The table lists the transverse speed of sound and minimum optical phonon frequency of 11 crystals that contain sulfur, which we calculate with PBEsol in VASP. The formula alone fixes the mean atomic mass, so the calculations do not affect it.

```
crystal,structure,mean atomic mass (u),transverse speed of sound (km/s),min. optical phonon at Γ (cm⁻¹)
WTeS,F-43m,114.5,1.263,55.2
Bi4S3,R-3m,133.2,1.506,26.1
Zn2HgSe2S,Imm2,86.9,1.948,31.9
Mg3HgSe2S2,Pmm2,61.9,1.956,30.2
ZnCd3SeS3,R3m,72.2,1.995,47.1
La2S3,P-3m1,74.8,2.115,80.0
Zn2CdTeS2,P3m1,72.5,2.161,40.7
Ba3SeS2,P-6m2,92.5,2.176,53.2
Al2HgS4,I-4,54.7,2.341,65.7
AlGaS3,R32,38.6,3.469,99.7
Mg6TeSO12,R-3,24.9,4.294,156.3
```

The minimum optical phonon frequency reaches its maximum for Mg6TeSO12 (156.3 cm⁻¹) and its minimum for Bi4S3 (26.1 cm⁻¹). A higher minimum optical phonon frequency tends to go with a higher transverse speed of sound in this set.

WTeS and Mg3HgSe2S2 run against this tendency: WTeS has the higher minimum optical phonon frequency of the two (55.2 cm⁻¹ against 30.2 cm⁻¹), yet its transverse speed of sound, 1.263 km/s, is lower than that of Mg3HgSe2S2, 1.956 km/s. Averaged over the 4 crystals that contain selenium, the minimum optical phonon frequency comes to 40.6 cm⁻¹, against 74.8 cm⁻¹ for the rest. These results leave open whether all of the crystals can be made. Several exist only on paper.